### Table of maximum zone-centre phonon frequency without LO shift, lattice parameter a, static permittivity and effective electron mass for crystals of space group Fm-3m that contain chlorine

Below are the maximum zone-centre phonon frequency without LO shift, lattice parameter a, static permittivity and effective electron mass of 7 crystals of space group Fm-3m that contain chlorine. All values come from PBEsol calculations run in VASP.

```
crystal     max. phonon at Γ, no LO shift (cm⁻¹)  a (Å)  static relative permittivity  electron mass (mₑ)
Cs2AgSbCl6                                   269  10.57                            13                0.35
Cs2AgPCl6                                    259  10.15                            18                0.32
Cs2NaScCl6                                   298  10.42                             8                2.67
Cs2TeCl6                                     279  10.43                             7                0.61
Cs2NaLuCl6                                   290  10.57                             9                1.15
Cs2AgAsCl6                                   267  10.29                            13                0.33
Cs2AgBiCl6                                   274  10.67                            13                0.37
```

The order by effective electron mass and the order by maximum zone-centre phonon frequency without LO shift match exactly for every crystal in the table. The maximum zone-centre phonon frequency without LO shift is highest for Cs2NaScCl6 (298 cm⁻¹) and lowest for Cs2AgPCl6 (259 cm⁻¹). The 4 crystals that contain silver have a mean maximum zone-centre phonon frequency without LO shift of 267 cm⁻¹, compared with 289 cm⁻¹ for the others. Going down the group in the series Cs2AgPCl6 259 cm⁻¹, Cs2AgAsCl6 267 cm⁻¹, Cs2AgSbCl6 269 cm⁻¹, Cs2AgBiCl6 274 cm⁻¹, the maximum zone-centre phonon frequency without LO shift increases at every step.